Formation energy and Debye temperature of crystals that contain tin

I calculated the formation energy and Debye temperature of 9 crystals that contain tin with MACE-MPA-0 in MACE, and the results are in the table below.

\begin{tabular}{lrrr}
\hline
crystal & structure & formation energy (eV/atom) & elastic Debye temperature (K) \\
\hline
GeSn3Pb4 & P-43m & 0.213 & 107.75 \\
NiCu2Ag3Sn2 & Pmm2 & 0.047 & 209.26 \\
Co4GeSn & P-6m2 & 0.053 & 299.97 \\
Si3Ge3Sn2 & Pc & 0.084 & 300.07 \\
ScCuSn2O6 & R3 & -1.977 & 443.52 \\
ZrHf2SnO8 & Immm & -3.156 & 498.17 \\
Si2SnN4 & Pm & -0.609 & 556.26 \\
Mg2SiSnN4 & Ama2 & -0.734 & 593.74 \\
Si2GeSnO8 & P-1 & -2.223 & 804.32 \\
\hline
\end{tabular}

The formation energy and the Debye temperature mostly move in opposite directions here: when the formation energy is higher, the Debye temperature tends to be lower. This does not hold for Si3Ge3Sn2 and NiCu2Ag3Sn2. Although Si3Ge3Sn2 has a higher formation energy, 0.084 eV/atom against 0.047 eV/atom, its Debye temperature of 300.07 K is higher than the 209.26 K of NiCu2Ag3Sn2. For the 3 crystals that contain oxygen, the average formation energy is −2.452 eV/atom. For all the others it is −0.158 eV/atom.